Calculated elastic constant C33 and lattice parameter a of crystals of space group I-42m

This table gives calculated values of elastic constant C33 and lattice parameter a for 8 crystals of space group I-42m. The calculations were done with r2SCAN in the unnamed code. These results do not show whether each crystal can be made in practice, and some of them are known only on paper.

```
crystal	C33 (GPa)	a (Å)
TiZnCu2S4	102.63	5.35
AlNi2AgTe4	68.01	6.00
Al4GeSb2Se	90.24	5.96
Ga4GeSb2Se	88.66	5.95
Au2HgSiTe4	61.12	6.35
In2HgTe4	36.56	6.27
Cu2HgSiSe4	82.64	5.75
In4GeSb2Se	65.20	6.37
```

In most cases, a crystal whose lattice parameter a is larger has a lower elastic constant C33. Compare Al4GeSb2Se with Cu2HgSiSe4. Although Al4GeSb2Se has the larger lattice parameter a of the two (5.96 Å and 5.75 Å), its elastic constant C33 of 90.24 GPa is higher than the 82.64 GPa of Cu2HgSiSe4.

Only one element differs along the series Al4GeSb2Se 90.24 GPa, Ga4GeSb2Se 88.66 GPa, In4GeSb2Se 65.20 GPa, each time taking the next element down the same group, and each step brings a fall in the elastic constant C33. Of the crystals in the table, TiZnCu2S4 has the highest elastic constant C33, at 102.63 GPa, and In2HgTe4 has the lowest, at 36.56 GPa.